Net spin moments per atom of crystals that contain copper

For 7 crystals that contain copper, the table gives the net spin moments per atom as obtained from PBE calculations carried out with GPAW 26.7.0. No calculation enters the mean atomic mass. It follows from the formula of each crystal.

```
crystal                net moment per atom (μB)  mean atomic mass (u)
FeCu2 (fluorite)                           0.98                    61
GaInCo2Cu2 (P-6m2)                         0.34                    72
KCrCuN2 (P-4m2)                            0.40                    37
CuAgO4 (Imma)                              0.00                    39
MnCu7Sb4 (Amm2)                            0.27                    82
Co3Ni3Cu2 (P4mm)                           0.85                    60
CeCuBi (half-Heusler)                      0.28                   138
```

The net spin moment per atom ranges from 0.00 μB for CuAgO4 to 0.98 μB for FeCu2. Knowing the net spin moment per atom of a crystal in this table tells us little about its mean atomic mass.